# Calculated band gaps of crystals that contain gallium

The table lists the band gaps of 12 crystals that contain gallium, as calculated with HSE06 in the unnamed code. Prior to these calculations, all structures were relaxed using PBE. The column of mean atomic masses is taken from the formulas and does not stem from the calculations.

| crystal | mean atomic mass (u) | band gap (eV) |
|---|---|---|
| Ga3AlN4 (C2/m) | 36.52 | 2.3 |
| ScGa2N3 (P6_3mc) | 37.74 | 3.2 |
| LaGaO3 (I4/mcm) | 51.33 | 4.9 |
| AlGaIn2SeS5 (P1) | 56.56 | 1.4 |
| Sc2Al3GaN6 (C2/m) | 27.05 | 3.0 |
| Sc3Ga2N5 (C2/m) | 34.43 | 2.3 |
| GaInN2 (P4/nmm) | 53.14 | 1.5 |
| AlGaIn2O6 (P-6m2) | 42.23 | 3.2 |
| GaIn4P5 (R3m) | 68.39 | 1.1 |
| AlGaIn2P4 (P3m1) | 56.28 | 1.5 |
| Ga6SbAs3P2 (Cm) | 68.90 | 0.9 |
| GaIn2Sb2N (P3m1) | 92.81 | 0.0 |

Of all entries, the band gap is largest for LaGaO3 (4.9 eV) and smallest for GaIn2Sb2N (0.0 eV). Crystals with a larger band gap tend to have a lower mean atomic mass. Against this trend, the mean atomic mass of LaGaO3 (51.33 u) is higher than that of Sc3Ga2N5 (34.43 u), even though the band gap of LaGaO3 (4.9 eV) is larger than that of Sc3Ga2N5 (2.3 eV). For AlGaIn2O6 relative to Ga3AlN4, too, the tendency is not observed. With 3.2 eV against 2.3 eV, the band gap of AlGaIn2O6 is larger, whereas its mean atomic mass of 42.23 u is higher than the value of 36.52 u found for Ga3AlN4. The 6 crystals that contain indium have a mean band gap of 1.4 eV, the others one of 2.8 eV.